Calculated values of band gap and ionisation energy are given below for 17 films with (11-20) faces. All were obtained with HISS using the unnamed code. The crystal structures were relaxed beforehand with HSE06.

```
crystal            crystal structure    film  band gap (eV)  ionisation energy (eV)
SrTa2O6(11-20)                 P-31m   7.9 Å          6.654                    9.26
La2MgHfO6(11-20)                 R-3  11.4 Å          5.810                    7.26
MgTiO3(11-20)                    R3c  10.1 Å          5.334                    8.71
ZnSe(11-20)                      R3m   4.0 Å          3.944                    6.85
Zn2Cd2SeS3(11-20)                R3m   6.0 Å          3.273                    6.77
ZrZnN2(11-20)                   P3m1   4.9 Å          3.198                    4.94
In2O3(11-20)                    R-3c   5.5 Å          3.017                    8.02
ZnInAsSe(11-20)                  R3m   4.2 Å          2.947                    6.17
ZnAlPS(11-20)                    R3m  13.4 Å          2.925                    6.64
In4AsP3(11-20)                  P3m1   4.2 Å          2.860                    6.21
Y2ZnNiO6(11-20)                  R-3  10.9 Å          2.625                    7.88
SrMg2As2(11-20)                P-3m1  13.2 Å          2.214                    4.82
ZnTe(11-20)                   P6_422   5.0 Å          2.103                    5.59
RbGaSbH(11-20)                  P3m1   4.4 Å          1.904                    4.30
Al2Ga3SbP4(11-20)                R3m   7.9 Å          1.736                    5.71
InHgPSe(11-20)                   R3m  12.6 Å          1.666                    6.02
Pb5Te3Se2(11-20)                R-3m   8.9 Å          1.609                    5.22
```

The band gap ranges from 1.609 eV for Pb5Te3Se2(11-20) to 6.654 eV for SrTa2O6(11-20). Crystals with a higher ionisation energy tend to have a larger band gap as well.

This tendency is not followed by Y2ZnNiO6(11-20) and ZrZnN2(11-20). Although Y2ZnNiO6(11-20) has the higher ionisation energy (7.88 eV against 4.94 eV), its band gap is smaller (2.625 eV against 3.198 eV). The tendency is likewise not followed by InHgPSe(11-20) and SrMg2As2(11-20). The higher ionisation energy is found for InHgPSe(11-20) (6.02 eV, compared with 4.82 eV for SrMg2As2(11-20)), while the band gap of InHgPSe(11-20), 1.666 eV, is smaller than that of SrMg2As2(11-20), 2.214 eV. The mean band gap amounts to 4.688 eV among the 5 crystals that contain oxygen and to 2.532 eV among the rest.